The mean nearest-neighbour distance and surface energy of the 11 films with (100) faces that contain germanium in the following table are calculated values, obtained with CHGNet 0.3.0 as implemented in the chgnet package.

```
crystal	crystal structure	film	mean nearest-neighbour distance (Å)	surface energy (J/m²)
Ni3IrSi2Ge2(100)	I4mm	9.3 Å	2.3453	0.484
GeSn2C(100)	Pmn2_1	7.8 Å	2.2849	0.541
Pt2SiGe(100)	Pmn2_1	5.5 Å	2.4497	0.707
Co2SiGe(100)	P2_1	9.1 Å	2.3129	0.744
GeSnO4(100)	P-42_1m	6.9 Å	1.9031	0.746
PtGe2(100)	Pnnm	8.7 Å	2.4752	0.809
Mn2SiGe(100)	P2_1	13.8 Å	2.3821	0.815
CeCu2SiGe(100)	I4mm	4.1 Å	2.5162	0.824
ThRu2Ge2(100)	I4/mmm	8.5 Å	2.5729	0.872
TiSiGe(100)	C2/m	6.9 Å	2.6274	0.888
CaMn2Ge2(100)	I4/mmm	3.9 Å	2.6122	0.908
```

The mean nearest-neighbour distance ranges from 1.9031 Å for GeSnO4(100) up to 2.6274 Å for TiSiGe(100). The surface energy and the mean nearest-neighbour distance tend to rise together: where the surface energy is higher, the mean nearest-neighbour distance is mostly larger too. This is not without exceptions. GeSnO4(100), whose surface energy of 0.746 J/m² is higher than that of Ni3IrSi2Ge2(100) (0.484 J/m²), has a mean nearest-neighbour distance of 1.9031 Å, which is smaller than the 2.3453 Å of Ni3IrSi2Ge2(100).